Calculated minimum direct gaps of crystals of space group P4/mmm that contain oxygen

Here we look at 15 crystals of space group P4/mmm that contain oxygen. Their minimum direct gaps were calculated with r2SCAN, using the unnamed code, and are collected in the table. These calculations start from structures that had already been relaxed with PBEsol. Keep in mind that the mean atomic mass needs no calculation of this kind, since the formula alone fixes it.

| crystal | mean atomic mass (u) | minimum direct gap (eV) |
|---|---|---|
| BaCaHf2O6 | 63.0 | 4.46 |
| Ca3ZrHf2O9 | 47.5 | 4.37 |
| Mg3ZnO4 | 25.3 | 4.36 |
| Sr3ZrHf2O9 | 57.0 | 4.34 |
| BaCaZr2O6 | 45.6 | 4.13 |
| Ba3ZrHf2O9 | 66.9 | 4.06 |
| LiMg6GaO8 | 21.9 | 3.81 |
| Hf2SnPb3O9 | 82.8 | 2.99 |
| Ca2TiSnO6 | 34.3 | 2.93 |
| Ca3CdO4 | 37.1 | 2.77 |
| BaCaTi2O6 | 36.9 | 2.49 |
| Ba3ZrTi2O9 | 49.5 | 2.36 |
| Ce3ZrO8 | 53.3 | 2.33 |
| Ti2SnPb3O9 | 65.3 | 2.07 |
| Mg3ZrHf2O9 | 44.3 | 1.81 |

The largest minimum direct gap in the table is that of BaCaHf2O6, at 4.46 eV. At the other end stands Mg3ZrHf2O9, with 1.81 eV. In this table, the mean atomic mass and the minimum direct gap show no clear relation. Going down the group, the minimum direct gap does not change in one direction only: Mg3ZrHf2O9 1.81 eV, Ca3ZrHf2O9 4.37 eV, Sr3ZrHf2O9 4.34 eV, Ba3ZrHf2O9 4.06 eV. The 4 crystals that contain titanium have a mean minimum direct gap of 2.46 eV. The others have a mean of 3.58 eV.